**Calculated elastic constant C11 and elastic constant C44 of crystals of space group I-42d**

For each of 15 crystals of space group I-42d, the table lists the elastic constant C11 and elastic constant C44. These are computed values, obtained with LDA as implemented in SIESTA.

```json
[
  {"crystal": "GaAgTe2", "C11 (GPa)": 75.42, "C44 (GPa)": 25.88},
  {"crystal": "ZnSnAs2", "C11 (GPa)": 91.44, "C44 (GPa)": 42.91},
  {"crystal": "NaGaSe2", "C11 (GPa)": 71.43, "C44 (GPa)": 17.12},
  {"crystal": "NaAlTe2", "C11 (GPa)": 55.74, "C44 (GPa)": 11.07},
  {"crystal": "NaAlSe2", "C11 (GPa)": 77.19, "C44 (GPa)": 17.66},
  {"crystal": "MgSiAs2", "C11 (GPa)": 103.11, "C44 (GPa)": 42.94},
  {"crystal": "MgSiN2", "C11 (GPa)": 325.37, "C44 (GPa)": 171.86},
  {"crystal": "MgCdSe2", "C11 (GPa)": 67.58, "C44 (GPa)": 23.39},
  {"crystal": "InAgSe2", "C11 (GPa)": 74.59, "C44 (GPa)": 19.80},
  {"crystal": "SiS2", "C11 (GPa)": 65.44, "C44 (GPa)": 45.65},
  {"crystal": "ZnGeAs2", "C11 (GPa)": 105.08, "C44 (GPa)": 50.75},
  {"crystal": "AgInTe2", "C11 (GPa)": 64.63, "C44 (GPa)": 21.04},
  {"crystal": "MgCdTe2", "C11 (GPa)": 53.16, "C44 (GPa)": 18.12},
  {"crystal": "MgCdS2", "C11 (GPa)": 81.32, "C44 (GPa)": 27.41},
  {"crystal": "GaAuTe2", "C11 (GPa)": 78.06, "C44 (GPa)": 25.62}
]
```

- No crystal in the table exceeds the elastic constant C44 of MgSiN2, which is 171.86 GPa, and none falls below that of NaAlTe2, which is 11.07 GPa.
- If one sorts the crystals by elastic constant C44, the elastic constant C11 mostly increases along with it: a higher elastic constant C44 tends to come with a higher elastic constant C11.
- Compare SiS2 with NaAlSe2. The elastic constant C44 of SiS2 is higher (45.65 GPa against 17.66 GPa), while its elastic constant C11 is lower (65.44 GPa against 77.19 GPa), contrary to the tendency.
- Another such case is AgInTe2 compared with NaGaSe2. The elastic constant C44 of AgInTe2, 21.04 GPa, is higher than the 17.12 GPa found for NaGaSe2, yet the elastic constant C11 of AgInTe2 (64.63 GPa) is lower than that of NaGaSe2 (71.43 GPa).
- If we separate the 3 crystals that contain silicon from the rest, their mean elastic constant C44 is 86.82 GPa, against 25.06 GPa for the rest.